The table below lists the minimum direct gap, ionisation energy and electron affinity of 11 films that contain aluminium, all calculated with HSE06 in VASP 6.6.1. We started from structures that had been relaxed with PBE.

| crystal | crystal structure | film | minimum direct gap (eV) | ionisation energy (eV) | electron affinity (eV) |
|---|---|---|---|---|---|
| ScAlO3(001) | Pnma | 9.9 Å | 5.2 | 7.430 | 2.290 |
| Al3PN2(110) | Cmc2_1 | 10.1 Å | 3.5 | 6.195 | 3.044 |
| CaLaAlO4(100) | I4mm | 5.6 Å | 3.1 | 4.812 | 1.756 |
| AlIn4As2P3(11-20) | R3m | 4.2 Å | 2.6 | 5.817 | 3.348 |
| AlInSbAs(11-20) | R3m | 4.4 Å | 2.3 | 5.584 | 3.448 |
| Al2PN(11-20) | P3m1 | 8.7 Å | 2.0 | 5.543 | 3.586 |
| InAlSb2(11-20) | P3m1 | 9.1 Å | 1.9 | 5.273 | 3.683 |
| AlInBiSb(11-20) | R3m | 4.6 Å | 1.8 | 5.100 | 3.523 |
| AlGaInAs3(100) | Imm2 | 6.2 Å | 1.4 | 5.411 | 4.551 |
| Al3AsP2(11-20) | P3m1 | 5.9 Å | 1.1 | 5.966 | 4.932 |
| Al2SbAs(11-20) | R3m | 6.3 Å | 0.7 | 5.493 | 4.822 |

On the whole, minimum direct gap and electron affinity move in opposite directions here: a larger minimum direct gap usually comes with a smaller electron affinity. One exception is ScAlO3(001). Its minimum direct gap is larger than that of CaLaAlO4(100) (5.2 eV against 3.1 eV), yet its electron affinity is larger (2.290 eV against 1.756 eV). The largest minimum direct gap in this set belongs to ScAlO3(001) (5.2 eV). The smallest belongs to Al2SbAs(11-20) (0.7 eV). The mean minimum direct gap is 1.6 eV for the 5 crystals that contain arsenic and 2.9 eV for all the others.